## Calculated shear modulus, transverse speed of sound and longitudinal speed of sound for crystals of space group Imm2

For 14 crystals of space group Imm2 we now have shear modulus, transverse speed of sound and longitudinal speed of sound, calculated at the SevenNet-l3i5 level in SevenNet. They are all in the table.

\begin{tabular}{lrrr}
\hline
crystal & shear modulus (GPa) & transverse speed of sound (km/s) & longitudinal speed of sound (km/s) \\
\hline
ZrSi2Ge2C & 9 & 1.42 & 4.42 \\
Mg2Hg3Se5 & 14 & 1.53 & 3.19 \\
Mg2Hg3O5 & 20 & 1.61 & 3.93 \\
KRu2BiO6 & 20 & 1.68 & 4.99 \\
Mg2Hg3S5 & 15 & 1.68 & 3.55 \\
MgZn2Cd2Te5 & 15 & 1.69 & 3.35 \\
AlGa2In2Sb5 & 16 & 1.74 & 3.26 \\
TiCoNiSi6 & 45 & 3.21 & 6.69 \\
TaSi2C3 & 70 & 3.29 & 6.44 \\
KAlRu2O6 & 59 & 3.33 & 7.08 \\
SrCaHf2O6 & 86 & 3.48 & 6.20 \\
Fe3NiB4 & 84 & 3.48 & 6.16 \\
Zr3HfNbN5 & 111 & 3.60 & 6.93 \\
MgSc2ZnAl2O8 & 78 & 4.46 & 8.24 \\
\hline
\end{tabular}

The transverse speed of sound of MgSc2ZnAl2O8 is highest in the table at 4.46 km/s, while that of ZrSi2Ge2C is lowest at 1.42 km/s. In most cases the crystal with the higher transverse speed of sound also has the higher shear modulus. Not every pair follows it. For MgZn2Cd2Te5 the transverse speed of sound is 1.69 km/s and for Mg2Hg3O5 it is 1.61 km/s, but the shear modulus of MgZn2Cd2Te5 (15 GPa) is lower than that of Mg2Hg3O5 (20 GPa). MgSc2ZnAl2O8 also goes against the trend when compared with SrCaHf2O6. It has the higher transverse speed of sound, 4.46 km/s to 3.48 km/s, and still its shear modulus of 78 GPa is lower than the 86 GPa found for SrCaHf2O6. Where only one element changes down a group, the transverse speed of sound goes up at some steps and down at others: Mg2Hg3O5 1.61 km/s, Mg2Hg3S5 1.68 km/s, Mg2Hg3Se5 1.53 km/s. Splitting the table: the 3 crystals that contain mercury average 1.61 km/s in transverse speed of sound, the rest 2.85 km/s.